The values below are maximum gap near the Fermi level and maximum atomic spin moment of 10 cadmium-doped crystals, computed with r2SCAN as implemented in VASP.

\begin{tabular}{lrrrr}
\hline
crystal & crystal structure & defect & max. gap near the Fermi level (eV) & max. spin moment of an atom (μB) \\
\hline
CrFeO3 & R-3 & Cd-doped, cell of 40 atoms & 0.74 & 4.007 \\
Al3GaO6 & Cm & Cd-doped, cell of 40 atoms & 4.08 & 0.371 \\
NaIO2F2 & Cmcm & Cd-doped, cell of 24 atoms & 2.77 & 0.242 \\
SiO2 & P3\_221 & Cd-doped, cell of 54 atoms & 5.14 & 0.420 \\
AlGa2In3N6 & Cm & Cd-doped, cell of 36 atoms & 0.81 & 0.172 \\
AlS & – & Cd-doped, sheet, cell of 36 atoms & 1.50 & 0.106 \\
AlN & wurtzite & Cd-doped, cell of 72 atoms & 4.16 & 0.166 \\
HfO2 & P2\_1/c & Cd-doped, cell of 24 atoms & 4.26 & 0.425 \\
Cs2YAgF6 & Fm-3m & Cd-doped, cell of 40 atoms & 2.56 & 0.374 \\
YAlO3 & Pnma & Cd-doped, cell of 40 atoms & 5.65 & 0.169 \\
\hline
\end{tabular}

The maximum gap near the Fermi level ranges from 0.74 eV for Cd-doped CrFeO3 to 5.65 eV for Cd-doped YAlO3. Across the table, knowing the maximum gap near the Fermi level of a crystal says little about its maximum atomic spin moment.